Below are the work function and density of states near the Fermi level of 16 films that contain tantalum. None of these numbers are measured. They come from r2SCAN calculations done in GPAW. Before these calculations, the structures had been relaxed with a different method, PBE.

```
crystal             crystal structure                     film  work function (eV)  DOS within 0.2 eV of the Fermi level (states/eV per atom)
Ta3Mo3As2N4(10-10)                  –   8 Å, As at the surface               4.925                                                       0.54
TaSi2(101)                     I4/mmm                    9.1 Å               4.861                                                       0.48
TaW(110)                    CsCl type                    4.6 Å               4.688                                                       1.25
HfTa2C3(10-10)                  P-3m1                    5.5 Å               4.612                                                       0.43
TaVO4(100)                       Cmmm                   13.2 Å               4.561                                                       0.33
TaAl3(100)                          –   8 Å, Al at the surface               4.410                                                       0.47
TaSiGe(0001)                   P3_212                   13.4 Å               4.357                                                       0.60
Ta2Al3In3(100)                      –   8 Å, In at the surface               4.332                                                       0.60
Ta2W7(001)                          –  14 Å, Ta at the surface               4.148                                                       0.81
Ta2N(10-10)                 CdI2 type                   13.4 Å               4.092                                                       0.54
Ta2Mo3(001)                         –   8 Å, Ta at the surface               4.063                                                       1.08
Ta2Si(101)                     I4/mcm                    5.9 Å               3.909                                                       0.81
TiTa2W3(100)                     P2/m                   11.2 Å               3.788                                                       1.11
TaVC(11-20)                      P3m1                    7.6 Å               3.568                                                       0.69
TaC(001)                    rock salt                   17.9 Å               3.537                                                       0.31
ZrTa2C3(010)                     Pmmn                    4.6 Å               3.060                                                       0.32
```

- Looking at the density of states near the Fermi level, the range runs from 0.31 states/eV per atom for TaC(001) up to 1.25 states/eV per atom for TaW(110).
- The density of states near the Fermi level does not say much about the work function here. The two do not follow any clear pattern.
- Among the crystals, 3 contain tungsten. Their average density of states near the Fermi level is 1.06 states/eV per atom, against 0.55 states/eV per atom for the rest of the table.